## Table of estimated Vickers hardness, elastic constant C44 and Debye temperature for crystals of three elements

Below are the estimated Vickers hardness, elastic constant C44 and Debye temperature for 6 crystals of three elements. I obtained every value from optB88-vdW calculations run in SIESTA.

```
crystal  structure  estimated Vickers hardness (GPa)  C44 (GPa)  elastic Debye temperature (K)
B2PN         P-4m2                             31.41        237                         1290.4
GaBN2          R3m                             18.83        127                          793.2
AlBP2          R3m                             10.69         62                          687.3
GaInAs2      P-4m2                              4.34         36                          261.1
GaInSb2      P-4m2                              3.18         27                          205.0
In4Sb3P      P-43m                              3.01         25                          200.4
```

The elastic constant C44 ranges from 25 GPa for In4Sb3P to 237 GPa for B2PN. I checked the ranking: every crystal holds the same place in the order of elastic constant C44 as in the order of Debye temperature.